We calculated the effective electron mass and band gap of 10 crystals of space group R3m that contain oxygen with AM05, using SIESTA, and the results are collected in the table. The mean atomic mass in the table is taken from the formula rather than from the calculations.

| crystal | mean atomic mass (u) | electron mass (mₑ) | band gap (eV) |
|---|---|---|---|
| LaTa3Pb3O12 | 78.7 | 0.64 | 3.0 |
| Sr2SeSO2 | 53.0 | 0.62 | 0.5 |
| Ca3LaTa3O12 | 52.3 | 0.74 | 3.1 |
| ScInCdO4 | 48.0 | 0.23 | 1.3 |
| BaTiO3 | 46.6 | 1.05 | 2.3 |
| InGaZnO4 | 44.8 | 0.19 | 1.2 |
| CsClO3 | 43.3 | 1.45 | 4.9 |
| AlInO3 | 38.0 | 0.25 | 2.0 |
| MgZnO2 | 30.4 | 0.24 | 1.8 |
| NaHO | 13.3 | 0.44 | 3.4 |

On the whole, crystals with a larger band gap also have a larger effective electron mass, though the pattern is not without exceptions. MgZnO2 does not fit this tendency: its band gap is larger than that of Sr2SeSO2 (1.8 eV against 0.5 eV), yet its effective electron mass is smaller (0.24 mₑ against 0.62 mₑ). Of all the crystals listed, CsClO3 has the largest band gap (4.9 eV) and Sr2SeSO2 the smallest (0.5 eV).